Below are PBEsol values of distance to the site's neighbours, maximum gap near the Fermi level and change in volume per atom for 8 point defects in crystals that contain titanium, all calculated with Quantum ESPRESSO.

| crystal | crystal structure | defect | mean distance to neighbours (Å) | max. gap near the Fermi level (eV) | change in volume (%) |
|---|---|---|---|---|---|
| Sr2ZrTiO6 | I4/m | Cl-doped, cell of 40 atoms | 2.39 | 2.779 | 2.93 |
| Sc2Ti2O7 | C2/m | 16.7% Pb | 2.33 | 1.998 | 2.45 |
| ZrTiPb2O6 | I4mm | 8.33% F | 2.20 | 2.484 | 1.60 |
| SrTiO3 | cubic perovskite | 14.3% In | 2.09 | 2.375 | 3.27 |
| TiO2 | Pnma | Sc-doped, cell of 24 atoms | 2.03 | 2.707 | 3.56 |
| BaTiO3 | R3m | 8.33% N | 2.00 | 1.268 | 0.73 |
| TiC | zinc blende | 6.25% N | 2.00 | 0.263 | -0.69 |
| Ba2TiPbO6 | P4mm | V-doped, cell of 40 atoms | 1.84 | 0.700 | 0.90 |

A larger distance to the site's neighbours mostly goes with a larger maximum gap near the Fermi level, though not in every case. Compared with Sc-doped TiO2, Sc2Ti2O7 with 16.7% Pb has a larger distance to the site's neighbours (2.33 Å versus 2.03 Å) and yet a smaller maximum gap near the Fermi level (1.998 eV versus 2.707 eV). Cl-doped Sr2ZrTiO6 has the largest distance to the site's neighbours (2.39 Å) and V-doped Ba2TiPbO6 the smallest distance to the site's neighbours (1.84 Å).